**Results for crystals of space group P-3m1: minimum optical phonon frequency, maximum zone-centre phonon frequency without LO shift and volume per atom**

We calculated the minimum optical phonon frequency, maximum zone-centre phonon frequency without LO shift and volume per atom of 6 crystals of space group P-3m1 with SCAN, running VASP 6.6.1, and the values are set out in the table below.

| crystal | min. optical phonon at Γ (cm⁻¹) | max. phonon at Γ, no LO shift (cm⁻¹) | volume per atom (Å³) |
|---|---|---|---|
| Ag2PtF6 | −103.12 | 579.15 | 12.604 |
| Sn3Se2S | −88.67 | 180.78 | 26.150 |
| GeSn2Te2Se | −78.70 | 154.20 | 28.297 |
| KAgI2 | −36.76 | 133.80 | 35.090 |
| MgBe2As2 | 103.74 | 478.10 | 15.780 |
| MgBe2P2 | 206.89 | 531.47 | 14.155 |

The values of the volume per atom spanned the range between Ag2PtF6, with 12.604 Å³, and KAgI2, with 35.090 Å³. Sorted by the maximum zone-centre phonon frequency without LO shift, the crystals stood in exactly the reverse order of that by the volume per atom, without exception. Where the table gave a negative phonon frequency, the mode was imaginary in fact. Its presence meant that this form of the structure was not stable.